The mean nearest-neighbour distance and density of crystals of three elements

In the table below are the mean nearest-neighbour distance and density of 14 crystals of three elements. These values were not taken from elsewhere but calculated by us with PET-MAD-S 1.6 in UPET 0.3.1.

```
crystal          structure  mean nearest-neighbour distance (Å)  density (g/cm³)
ThPt2Si2            I4/mmm                                2.575             12.8
AlPd3Pb2              R-3m                                2.749             11.1
Ta2NbC3              P-6m2                                2.128             10.4
Th3LaZn2              Fmm2                                3.064              9.8
Nb2AsP                  Pc                                2.564              7.2
TlHgBr3   cubic perovskite                                2.988              6.4
Cd3PbSe4               R3m                                2.690              5.7
TaVO5               Pmn2_1                                1.778              5.7
Zn3CdTe4             P-43m                                2.678              5.6
YScN2                 C2/m                                2.285              5.1
Al5InSb6              Pmm2                                2.683              4.5
TlBiCl4               Cmmm                                2.779              4.3
B6AsN5                  Cm                                1.603              4.1
KMgP                P4/nmm                                2.892              2.1
```

Knowing the mean nearest-neighbour distance of a crystal in this table tells us little about its density. Of all the entries, Th3LaZn2 shows the largest mean nearest-neighbour distance, namely 3.064 Å, and B6AsN5 the smallest, namely 1.603 Å. ThPt2Si2 and Nb2AsP have almost the same mean nearest-neighbour distance (2.575 Å and 2.564 Å), yet their density differs clearly, at 12.8 g/cm³ and 7.2 g/cm³.